## Density and minimum direct gap across crystals of two elements

The table below covers 11 crystals of two elements and gives the density and minimum direct gap of each. HISS calculations in the unnamed plane-wave code supply every value.

| crystal | structure | density (g/cm³) | minimum direct gap (eV) |
|---|---|---|---|
| MgO | rock salt | 3.6 | 7.947 |
| HfO2 | P4_2/nmc | 10.7 | 7.233 |
| AlN | wurtzite | 3.3 | 6.768 |
| GaN | rock salt | 7.6 | 5.511 |
| SnO2 | rutile | 7.1 | 4.391 |
| GaN | wurtzite | 6.2 | 4.231 |
| SiS2 | P3_221 | 2.4 | 4.226 |
| ZnS | wurtzite | 4.1 | 3.992 |
| Mg2C3 | C2/m | 2.6 | 3.487 |
| ZnTe | zinc blende | 5.6 | 2.655 |
| PbTe | rock salt | 8.1 | 1.271 |

In these data, the density does not follow the minimum direct gap in any clear way. The table's highest density belongs to HfO2 (10.7 g/cm³), its lowest to SiS2 (2.4 g/cm³).